In this section I turn to 11 crystals of space group Imm2. Their Young's modulus and volume per atom, as listed below, come from calculations with SevenNet-0 that I carried out in SevenNet.

```
crystal     Young's modulus (GPa)  volume per atom (Å³)
Nb2CN                      346.85                 11.52
Ta3AsP2                    164.95                 16.60
AlGaCu2O4                  154.05                 10.80
Si7C3                      144.13                 13.51
AlGa4PN4                   138.10                 13.27
Al4BAs5                     86.49                 21.42
Al2In3P5                    78.38                 23.92
Ga5Sb4As                    45.92                 28.68
Sr2Ca2Sb2O                  42.66                 28.57
ZnCd2TeS2                   37.21                 27.16
Mg3Te2Se                    35.10                 31.59
```

A larger volume per atom goes, in most cases, with a lower Young's modulus. I note an exception in Ta3AsP2 and AlGa4PN4. Although Ta3AsP2 has a larger volume per atom (16.60 Å³) than AlGa4PN4 (13.27 Å³), its Young's modulus of 164.95 GPa is higher than the 138.10 GPa found for AlGa4PN4. The Young's modulus ranges from 35.10 GPa for Mg3Te2Se to 346.85 GPa for Nb2CN.